## Table of formation energy and density for crystals of space group P-6m2 that contain fluorine

For 8 crystals of space group P-6m2 that contain fluorine, the formation energy and density were calculated with PET-MAD-S 1.6 in UPET and collected in the table below.

| crystal | formation energy (eV/atom) | density (g/cm³) |
|---|---|---|
| Hg2AsF | -0.54 | 8.793 |
| HfInN2F | -1.06 | 8.115 |
| SnSbF | -0.73 | 6.977 |
| HfGaP2F | -1.12 | 5.827 |
| Li2CuAgF4 | -2.14 | 5.311 |
| MgCdPF | -1.32 | 3.775 |
| Mg2MoP2F | -1.16 | 3.642 |
| Sc2Cl3F3 | -2.75 | 3.304 |

The formation energy ranged from -2.75 eV/atom for Sc2Cl3F3 to -0.54 eV/atom for Hg2AsF. In most pairs of crystals, the one with the higher density also had the higher formation energy. Not every pair followed it. Li2CuAgF4 had a higher density than Mg2MoP2F (5.311 g/cm³ against 3.642 g/cm³), but a formation energy of -2.14 eV/atom, which was lower than the -1.16 eV/atom of Mg2MoP2F.